## Results for films that contain zinc: surface energy, mean nearest-neighbour distance and electron affinity

Calculations with PBE in VASP were carried out for 17 films that contain zinc. The table gives the resulting surface energy, mean nearest-neighbour distance and electron affinity.

```
crystal,crystal structure,film,surface energy (J/m²),mean nearest-neighbour distance (Å),electron affinity (eV)
MgZnO2(11-20),P3m1,4.9 Å,1.140,1.93,3.5
ZnBeO2(110),I-42d,4.6 Å,1.051,1.65,3.5
ScZnInO4(11-20),R3m,5.2 Å,1.045,1.98,3.8
Mg3ZnO4(110),P4/mmm,8.5 Å,0.798,2.12,2.5
LiZnSb(10-10),P6_3mc,11.6 Å,0.703,2.66,4.0
ZnF2(001),rutile,7.9 Å,0.643,1.97,4.2
ZnWO4(001),P2/c,5.0 Å,0.477,1.82,4.0
Mg2ZnCdS4(11-20),P3m1,10.1 Å,0.420,2.40,3.7
MgZnF4(100),Cmmm,6.7 Å,0.411,1.98,4.8
ZnAg2SiSe4(100),I-4,6.0 Å,0.338,2.36,4.0
Zn4BeSe5(100),I-4m2,7.9 Å,0.316,2.36,3.7
Zn2SeS(010),Pmc2_1,6.8 Å,0.289,2.37,3.8
ZnCdSeS(11-20),R3m,6.1 Å,0.261,2.41,4.0
Zn4CdTe4S(100),Imm2,8.7 Å,0.244,2.53,3.7
Zn5Se4S(11-20),R3m,4.0 Å,0.237,2.36,3.4
Zn5Te2Se2S(11-20),R3m,8.3 Å,0.208,2.44,3.8
ZnHgTeS(11-20),R3m,4.3 Å,0.129,2.42,3.9
```

In general, the mean nearest-neighbour distance is smaller where the surface energy is higher, with some exceptions. Not every pair follows the trend, however. LiZnSb(10-10) has a higher surface energy than Zn5Se4S(11-20), with 0.703 J/m² compared with 0.237 J/m², but its mean nearest-neighbour distance of 2.66 Å is larger than the 2.36 Å of Zn5Se4S(11-20). The largest mean nearest-neighbour distance in the table belongs to LiZnSb(10-10) (2.66 Å), the smallest to ZnBeO2(110) (1.65 Å).